## Films that contain cobalt: density of states near the Fermi level and work function

This screening covers 14 films that contain cobalt. For each crystal, the density of states near the Fermi level and work function were computed at the r2SCAN level using the unnamed plane-wave code. The geometries used here come from an earlier relaxation with PBE.

```
crystal	crystal structure	film	DOS within 0.2 eV of the Fermi level (states/eV per atom)	work function (eV)
CoCuSi4(11-20)	R-3m	3.9 Å	0.323	4.5
Al6Co(001)	C2/m	12.7 Å	0.400	4.1
FeCo(110)	–	8 Å, Fe at the surface	0.447	4.9
Al6In4Co5Ni5(110)	–	10 Å, In at the surface	0.481	4.2
Al4CoAg(11-20)	R-3m	8.3 Å	0.491	4.5
Fe3Co2(0001)	R-3m	12.3 Å	0.541	4.4
CoMo2S4(001)	C2/m	16.1 Å	0.541	5.1
Ti3CoPd2Ge3(110)	Amm2	5.3 Å	0.673	4.4
Fe2Co5(100)	–	8 Å, Fe at the surface	0.733	4.2
ZrCo6Ge6(10-11)	P6/mmm	3.8 Å	0.846	4.7
Fe5Co(010)	Cmmm	4.0 Å	0.951	4.9
CoRh(10-10)	R-3m	6.1 Å	0.954	4.6
TiCoSi(10-10)	P-62m	10.4 Å	0.961	4.0
AlCo(001)	P2_13	6.9 Å	1.098	4.5
```

No clear trend links the density of states near the Fermi level to the work function here. The density of states near the Fermi level of AlCo(001) is the highest in this set, at 1.098 states/eV per atom. At the other end, CoCuSi4(11-20) has a density of states near the Fermi level of 0.323 states/eV per atom.